### Summary of calculated ionisation energy and band gap in films with (11-20) faces

Here we summarize PBE+D3(BJ) calculations in SIESTA 5.4.2 of the ionisation energy and band gap for 7 films with (11-20) faces. The crystal structures were relaxed beforehand with PBEsol.

<table>
<tr><th>crystal</th><th>crystal structure</th><th>film</th><th>ionisation energy (eV)</th><th>band gap (eV)</th></tr>
<tr><td>GaN(11-20)</td><td>R-3m</td><td>6.3 Å</td><td>4.128</td><td>0.7</td></tr>
<tr><td>GaInSb2(11-20)</td><td>P3m1</td><td>8.9 Å</td><td>4.628</td><td>1.0</td></tr>
<tr><td>Al5Sb4As(11-20)</td><td>R3m</td><td>8.6 Å</td><td>4.775</td><td>0.8</td></tr>
<tr><td>Ga2InP3(11-20)</td><td>P3m1</td><td>3.9 Å</td><td>5.368</td><td>1.9</td></tr>
<tr><td>Be2CdHgS4(11-20)</td><td>P3m1</td><td>5.6 Å</td><td>5.798</td><td>2.3</td></tr>
<tr><td>MgZnSeS(11-20)</td><td>R3m</td><td>6.0 Å</td><td>5.887</td><td>2.8</td></tr>
<tr><td>Cs2SnF6(11-20)</td><td>P-3m1</td><td>6.3 Å</td><td>7.382</td><td>5.5</td></tr>
</table>

In this table, Cs2SnF6(11-20) has the largest band gap, at 5.5 eV, and GaN(11-20) the smallest, at 0.7 eV. On the whole, a larger band gap goes with a higher ionisation energy, but not in every case. The trend does not hold for GaInSb2(11-20) and Al5Sb4As(11-20). With 1.0 eV against 0.8 eV, GaInSb2(11-20) has the larger band gap, and still its ionisation energy, at 4.628 eV, is lower than that of Al5Sb4As(11-20), at 4.775 eV.